**Computed mean nearest-neighbour distance, electron affinity and band gap of films with (11-20) faces**

The table lists mean nearest-neighbour distance, electron affinity and band gap for 11 films with (11-20) faces, calculated at the PBE+D3 level with SIESTA.

| crystal | crystal structure | film | mean nearest-neighbour distance (Å) | electron affinity (eV) | band gap (eV) |
|---|---|---|---|---|---|
| MgZn3CdSe5(11-20) | R3m | 4.1 Å | 2.461 | 3.241 | 2.7 |
| MgZnTe2(11-20) | P3m1 | 6.6 Å | 2.685 | 2.912 | 2.6 |
| MgZnSe2(11-20) | R3m | 8.3 Å | 2.479 | 3.496 | 2.5 |
| ZnTe(11-20) | wurtzite | 8.7 Å | 2.634 | 3.014 | 2.3 |
| NaBiS2(11-20) | R-3m | 8.0 Å | 2.674 | 2.857 | 1.7 |
| ZnCdTeSe(11-20) | R3m | 6.4 Å | 2.563 | 3.776 | 1.6 |
| Cd2PI(11-20) | R3m | 8.7 Å | 2.599 | 3.693 | 1.5 |
| CdHgSeS(11-20) | R3m | 6.4 Å | 2.564 | 4.270 | 1.3 |
| BaAg2S2(11-20) | P-3m1 | 8.8 Å | 2.664 | 2.666 | 1.3 |
| CdHgTeS(11-20) | R3m | 8.7 Å | 2.602 | 4.330 | 1.1 |
| GaAgBrN(11-20) | R3m | 6.7 Å | 2.147 | 4.768 | 0.9 |

The mean nearest-neighbour distances span 2.147 Å (GaAgBrN(11-20)) to 2.685 Å (MgZnTe2(11-20)). The electron affinity tends to run against the mean nearest-neighbour distance: a larger mean nearest-neighbour distance usually comes with a smaller electron affinity. CdHgTeS(11-20) and MgZn3CdSe5(11-20) go against this tendency: CdHgTeS(11-20) has the larger mean nearest-neighbour distance (2.602 Å against 2.461 Å), yet its electron affinity is larger (4.330 eV against 3.241 eV).